**Calculated minimum direct gap, effective hole mass and effective electron mass of single layers**

The table lists the minimum direct gap, effective hole mass and effective electron mass of 6 single layers. All values were calculated with rVV10 in Quantum ESPRESSO 7.5.

```json
[
  {"crystal": "SnPb5O6", "minimum direct gap (eV)": 2.20, "hole mass (mₑ)": 6.415, "electron mass (mₑ)": 0.5},
  {"crystal": "CdCl2", "minimum direct gap (eV)": 3.69, "hole mass (mₑ)": 1.087, "electron mass (mₑ)": 0.5},
  {"crystal": "PbBi2Te4", "minimum direct gap (eV)": 1.21, "hole mass (mₑ)": 0.811, "electron mass (mₑ)": 0.1},
  {"crystal": "BN", "minimum direct gap (eV)": 4.68, "hole mass (mₑ)": 0.653, "electron mass (mₑ)": 1.0},
  {"crystal": "YSiTe3", "minimum direct gap (eV)": 1.05, "hole mass (mₑ)": 0.240, "electron mass (mₑ)": 0.4},
  {"crystal": "PbAs2Te2Se2", "minimum direct gap (eV)": 0.95, "hole mass (mₑ)": 0.206, "electron mass (mₑ)": 0.1}
]
```

Averaged over the 3 crystals that contain tellurium, the effective electron mass is 0.2 mₑ. Averaged over the others, it is 0.7 mₑ. Crystals with a larger effective electron mass mostly have a larger minimum direct gap as well. YSiTe3 is an exception. Its effective electron mass is larger than that of PbBi2Te4, 0.4 mₑ against 0.1 mₑ. Yet its minimum direct gap is smaller, 1.05 eV against 1.21 eV.